Crystals of space group P-6m2 and their volume per atom and density

The table below holds 16 crystals of space group P-6m2. Its columns give the volume per atom and density. The values come from calculations with PBE in the unnamed code. The mean atomic mass is not a calculated result. It follows directly from the formula.

| crystal | volume per atom (Å³) | density (g/cm³) | mean atomic mass (u) |
|---|---|---|---|
| BaTa2Cu | 20.97 | 11.1 | 140.7 |
| Ag3Os | 17.41 | 12.3 | 128.5 |
| Mo2Se3 | 22.08 | 6.4 | 85.8 |
| Co2Ru3 | 12.73 | 11.0 | 84.2 |
| Ti2Ta3N5 | 10.53 | 11.2 | 70.9 |
| HfTi2Si2 | 24.12 | 4.5 | 66.1 |
| Ni5Cu | 11.08 | 8.9 | 59.5 |
| Fe3Co2 | 11.58 | 8.2 | 57.1 |
| ZnBeTeO | 16.59 | 5.5 | 54.5 |
| Zn3SnO3 | 15.56 | 5.5 | 51.8 |
| InCu3O3 | 13.49 | 6.2 | 50.5 |
| V3MoS8 | 19.88 | 3.5 | 42.1 |
| Al3B2Sb | 16.55 | 3.8 | 37.4 |
| Cr2AlC | 12.70 | 4.7 | 35.7 |
| AlSi2B | 13.51 | 2.9 | 23.5 |
| AlH4 | 9.10 | 1.1 | 6.2 |

The mean atomic mass and the density tend to go together. A higher mean atomic mass mostly comes with a higher density. One exception is HfTi2Si2 against InCu3O3. HfTi2Si2 has the higher mean atomic mass (66.1 u against 50.5 u). Yet its density is lower: 4.5 g/cm³ against 6.2 g/cm³. The atoms of HfTi2Si2 are heavier than those of InCu3O3. Yet HfTi2Si2 is the less dense of the two. The reason is volume. Each atom of HfTi2Si2 takes up 24.12 Å³, against 13.49 Å³ for InCu3O3. Density is mean atomic mass over volume per atom, so the extra room decides. Mo2Se3 and Co2Ru3 are a useful pair. They share nearly the same mean atomic mass (85.8 u and 84.2 u). Yet their density is clearly different (6.4 g/cm³ and 11.0 g/cm³). The mean density is 3.1 g/cm³ for the 4 crystals that contain aluminium. It is 7.9 g/cm³ for the others. The density is highest for Ag3Os (12.3 g/cm³). It is lowest for AlH4 (1.1 g/cm³).